### Ionisation energy, mean nearest-neighbour distance and band gap for a set of films with (11-20) faces

The table below lists the ionisation energy, mean nearest-neighbour distance and band gap of 14 films with (11-20) faces, all calculated at the PBEsol level with Quantum ESPRESSO 7.5.

```
crystal,crystal structure,film,ionisation energy (eV),mean nearest-neighbour distance (Å),band gap (eV)
In2CO(11-20),P-6m2,3.9 Å,4.8,2.14,0.209
Mn2SeS(11-20),P3m1,4.0 Å,4.8,2.37,0.272
CaPbS2(11-20),R-3m,6.1 Å,3.9,2.79,0.336
GaInN2(11-20),P3m1,5.0 Å,5.3,1.94,0.619
BaSrNF(11-20),R3m,7.7 Å,2.2,2.43,0.719
MgZn2P2(11-20),P-3m1,3.9 Å,5.1,2.39,1.444
In3SbP2(11-20),P3m1,4.3 Å,5.2,2.54,1.535
MgZn2O3(11-20),P3m1,8.1 Å,5.7,1.92,1.700
MgSiN2(11-20),R3m,6.2 Å,5.0,1.76,1.708
CdHgS2(11-20),P3m1,4.2 Å,5.9,2.44,1.845
Cd2PCl(11-20),P3m1,4.3 Å,5.7,2.45,1.945
SrAs2O6(11-20),P-31m,4.9 Å,6.6,1.82,3.199
Al2O3(11-20),R3m,6.0 Å,6.7,1.78,4.016
YAlO3(11-20),R-3c,5.3 Å,6.4,1.91,4.056
```

In most cases, the crystal with the larger band gap of a given pair is also the one with the higher ionisation energy. Compare MgSiN2(11-20) with GaInN2(11-20): the band gap is larger for MgSiN2(11-20) (1.708 eV, against 0.619 eV), whereas the ionisation energy is lower (5.0 eV, against 5.3 eV). If one separates the 3 crystals that contain nitrogen from the others, the mean ionisation energy is 4.2 eV in the first group and 5.5 eV in the second. Of the crystals in the table, Al2O3(11-20) has the highest ionisation energy, at 6.7 eV, and BaSrNF(11-20) the lowest, at 2.2 eV.